# Maximum shift of a host atom, defect formation energy and maximum atomic spin moment of point defects in crystals that contain antimony

The table lists the calculated maximum shift of a host atom, defect formation energy and maximum atomic spin moment of 8 point defects in crystals that contain antimony, obtained with PBEsol in the unnamed code.

| crystal | crystal structure | defect | max. shift of a host atom (Å) | defect formation energy (eV) | max. spin moment of an atom (μB) |
|---|---|---|---|---|---|
| PbSb2S3O3 | Cm | Sb vacancy, cell of 26 atoms | 1.755 | 4.2 | 0.22 |
| NbSbO4 | Pna2_1 | Nb interstitial, cell of 49 atoms | 0.836 | 1.3 | 0.20 |
| TaGa2SbO8 | Cmmm | Ga vacancy, cell of 23 atoms | 0.672 | 10.2 | 0.59 |
| NaFe4Sb12 | Im-3 | Sb vacancy, cell of 33 atoms | 0.321 | 2.4 | 0.97 |
| GdSb | rock salt | Gd interstitial, cell of 33 atoms | 0.309 | 5.5 | 6.94 |
| K2ZrSb2S6 | P-3 | S-on-Sb antisite, cell of 33 atoms | 0.254 | 2.3 | 0.17 |
| Sr2GaSbO6 | I4/m | Sb vacancy, cell of 39 atoms | 0.208 | 12.0 | 0.48 |
| In2Ni9Sb | P4/mmm | Ni vacancy (site 4 of 4), cell of 47 atoms | 0.116 | 1.0 | 0.14 |

The defect formation energy broadly follows the maximum atomic spin moment: crystals whose maximum atomic spin moment is larger mostly have a higher defect formation energy. Although the maximum atomic spin moment of the Sb vacancy in NaFe4Sb12 is larger than that of the Sb vacancy in Sr2GaSbO6 (0.97 μB against 0.48 μB), its defect formation energy is lower (2.4 eV against 12.0 eV). The Ni vacancy in In2Ni9Sb has the lowest defect formation energy (1.0 eV), and the Sb vacancy in Sr2GaSbO6 the highest (12.0 eV).

Defect energies are for neutral defects, with atoms exchanged with the pure elements.